The following table holds 7 point defects in crystals that contain oxygen. For each of them the outward shift of the neighbours, maximum shift of a host atom and defect formation energy were calculated with SevenNet-0, and the program used was SevenNet 0.13.0.

| crystal | crystal structure | defect | mean outward shift of neighbours (Å) | max. shift of a host atom (Å) | defect formation energy (eV) |
|---|---|---|---|---|---|
| ScGa3O6 | P-3m1 | O vacancy (next to 1 Ga and 3 Sc), cell of 29 atoms | -0.14 | 0.87 | 5.22 |
| SiGeO4 | Cmmm | O vacancy (next to 1 Ge and 2 Si), +1.6% biaxial strain in the (001) plane, cell of 23 atoms | -0.17 | 0.78 | 4.54 |
| TaAsO5 | Pnma | O vacancy (site 1 of 4), cell of 27 atoms | -0.27 | 0.35 | 2.35 |
| ScZnAlO4 | R3m | O vacancy (next to 1 Al and 3 Zn), −3% biaxial strain in the (0001) plane, cell of 27 atoms | -0.13 | 0.32 | 4.12 |
| HfO2 | I4_1/amd | Hf vacancy, cell of 29 atoms | 0.15 | 0.23 | 6.25 |
| Ba2ZrSnO6 | P4/mmm | Ba vacancy, cell of 29 atoms | 0.11 | 0.15 | 8.01 |
| Si3GeO8 | P2/m | Si-on-Ge antisite, cell of 48 atoms | -0.07 | 0.09 | -3.13 |

The outward shift of the neighbours is largest for the Hf vacancy in HfO2, at 0.15 Å, and smallest for the O vacancy in TaAsO5, at -0.27 Å. In most of the table, the maximum shift of a host atom falls as the outward shift of the neighbours rises, so that a larger outward shift of the neighbours tends to come with a smaller maximum shift of a host atom. The O vacancy in ScGa3O6 and the O vacancy in TaAsO5 go against this. Although the O vacancy in ScGa3O6 has the larger outward shift of the neighbours of the two (-0.14 Å and -0.27 Å), its maximum shift of a host atom of 0.87 Å is larger than the 0.35 Å of the O vacancy in TaAsO5. Defect energies are for atoms exchanged with the pure elements, and the defects are neutral.